We calculated the lattice parameter a, density and density of states near the Fermi level of 6 crystals of space group Pmmm that contain nickel with r2SCAN, using GPAW. The results are given in the table. Mean atomic masses are taken from the formulas, not from the calculations.

| crystal | a (Å) | density (g/cm³) | mean atomic mass (u) | DOS within 0.2 eV of the Fermi level (states/eV per atom) |
|---|---|---|---|---|
| NiPtIr2 | 2.7195 | 19.3 | 160 | 1.2 |
| NiPtRu2 | 2.6682 | 14.2 | 114 | 1.4 |
| AlNiAgPt | 3.7025 | 11.5 | 97 | 0.3 |
| Al4NiCu2Pt | 3.0194 | 7.8 | 61 | 0.2 |
| Al4NiCu2Ag | 3.0057 | 6.2 | 50 | 0.2 |
| Al3Ni | 2.7845 | 4.2 | 35 | 0.4 |

The lattice parameter a tends to fall as the density of states near the Fermi level rises. For AlNiAgPt and Al4NiCu2Ag the order is not as expected. AlNiAgPt has a higher density of states near the Fermi level (0.3 states/eV per atom against 0.2 states/eV per atom) and a larger lattice parameter a (3.7025 Å against 3.0057 Å). The lattice parameter a ranges from 2.6682 Å for NiPtRu2 to 3.7025 Å for AlNiAgPt.